Crystals that contain boron: density and mean nearest-neighbour distance

SevenNet calculations with SevenNet-l3i5 provided the density and mean nearest-neighbour distance of the 10 crystals that contain boron in the table.

```
crystal,structure,density (g/cm³),mean nearest-neighbour distance (Å)
Al3BP4,R3m,2.42,2.228
Sc2AlBN4,Pm,3.79,1.799
Al3BAs4,R3m,3.82,2.351
LuAlB4,Cmmm,6.87,1.966
Cr4BC,I422,6.94,2.155
FeCoB2,P2_1/m,7.18,1.950
Al3BSb4,R3m,4.41,2.557
ScAlBN3,P3m1,3.34,1.774
NdB6,Pm-3m,4.91,1.849
FeB,Pnma,6.92,1.959
```

In this table the mean nearest-neighbour distance and the density show no clear relation. The mean nearest-neighbour distance ranges from 1.774 Å for ScAlBN3 to 2.557 Å for Al3BSb4. Moving one element down its group gives the series Al3BP4 2.228 Å, Al3BAs4 2.351 Å, Al3BSb4 2.557 Å, along which the mean nearest-neighbour distance rises throughout.